# Computed values of mean nearest-neighbour distance and density for crystals that contain strontium

The mean nearest-neighbour distance and density of 10 crystals that contain strontium were obtained from MACE-MPA-0 calculations run in MACE 0.3.16, and the results are tabulated here. The mean atomic mass in the table was not a result of the calculations but followed from the formula.

\begin{tabular}{lrrrr}
\hline
crystal & structure & mean nearest-neighbour distance (Å) & mean atomic mass (u) & density (g/cm³) \\
\hline
Sr3P2O8 & R-3m & 1.77 & 34.8 & 4.4 \\
Sr2Zr2Ni3O8 & I4/mmm & 2.11 & 44.1 & 5.5 \\
SrSb2O6 & P-31m & 2.08 & 47.5 & 5.2 \\
SrSnO3 & P6\_3/mmc & 2.26 & 50.9 & 5.4 \\
Sr2LiGe3 & Pnnm & 2.80 & 66.7 & 4.4 \\
BaSrHf2O6 & P4/nbm & 2.22 & 67.8 & 7.8 \\
SrCd4S5 & R-3m & 2.79 & 69.8 & 5.2 \\
Sr2TeS & R-3m & 3.15 & 83.7 & 4.3 \\
SrPbTe2 & R-3m & 3.32 & 137.5 & 6.2 \\
Ba3SrBiSb & Pmmm & 3.60 & 138.4 & 5.3 \\
\hline
\end{tabular}

The mean nearest-neighbour distance ranged from 1.77 Å for Sr3P2O8 to 3.60 Å for Ba3SrBiSb. In most cases, a higher mean atomic mass went with a larger mean nearest-neighbour distance. SrSb2O6 and Sr2Zr2Ni3O8 went against this. With a mean atomic mass of 47.5 u, SrSb2O6 exceeded Sr2Zr2Ni3O8, at 44.1 u, yet the mean nearest-neighbour distance of SrSb2O6 was 2.08 Å and thus smaller than the 2.11 Å of Sr2Zr2Ni3O8. Calculations of this kind did not show whether all of these crystals can be made, and some of them exist only on paper.